Crystals that contain manganese, mean nearest-neighbour distance and maximum atomic spin moment from calculation

The table lists the mean nearest-neighbour distance and maximum atomic spin moment of 8 crystals that contain manganese, calculated with PBEsol in VASP 6.6.1. The mean atomic mass column is obtained from composition alone, not from the calculations.

```
crystal     structure  mean nearest-neighbour distance (Å)  max. spin moment of an atom (μB)  mean atomic mass (u)
BaMnO3       P6_3/mmc                                 2.09                              2.68                  48.1
TiMnO3            R-3                                 1.92                              4.24                  30.2
Mn2NiS4        spinel                                 2.18                              2.42                  42.4
MnAuSb          I-4m2                                 2.74                              4.05                 124.6
Mn3HgTe2S2       P3m1                                 2.50                              4.31                  85.6
Mn2GaCo4Si     P4/mmm                                 2.41                              2.93                  55.4
Mn2SiB         Pmn2_1                                 2.13                              1.77                  37.2
SrMnCO2        P4/mmm                                 2.06                              1.92                  37.3
```

A larger mean nearest-neighbour distance is mostly accompanied by a higher mean atomic mass. Mn2NiS4 deviates from this trend: its mean nearest-neighbour distance (2.18 Å) exceeds that of BaMnO3 (2.09 Å), yet its mean atomic mass (42.4 u) is lower than that of BaMnO3 (48.1 u). The largest mean nearest-neighbour distance is found for MnAuSb, the smallest mean nearest-neighbour distance for TiMnO3.